**The ionisation energy, electron affinity and band gap of films with (110) faces**

Here we summarize PBE+D4 calculations in CP2K of the ionisation energy, electron affinity and band gap for 8 films with (110) faces. All calculations start from structures relaxed with PBEsol.

```
crystal       crystal structure    film  ionisation energy (eV)  electron affinity (eV)  band gap (eV)
InP(110)            zinc blende  10.4 Å                   5.296                    4.20            1.1
AlSb(110)           zinc blende   4.4 Å                   5.259                    3.83            1.4
GaP(110)            zinc blende   5.8 Å                   5.382                    5.02            0.4
AlCuTe2(110)              I-42d   6.4 Å                   5.058                    4.90            0.2
InAs(110)           zinc blende   4.3 Å                   5.099                    3.55            1.5
GaB2As3(110)             Cmc2_1  16.1 Å                   4.569                    3.77            0.8
ZnCdTe2(110)              I-42d   8.9 Å                   4.894                    3.18            1.7
NaCl(110)             rock salt   9.9 Å                   6.218                    1.96            4.3
```

On the whole, a larger band gap goes with a smaller electron affinity, but not in every case. The trend does not hold for InP(110) and GaB2As3(110). With 1.1 eV against 0.8 eV, InP(110) has the larger band gap, and still its electron affinity, at 4.20 eV, is larger than that of GaB2As3(110), at 3.77 eV. Of all the crystals listed, NaCl(110) has the largest band gap (4.3 eV) and AlCuTe2(110) the smallest (0.2 eV).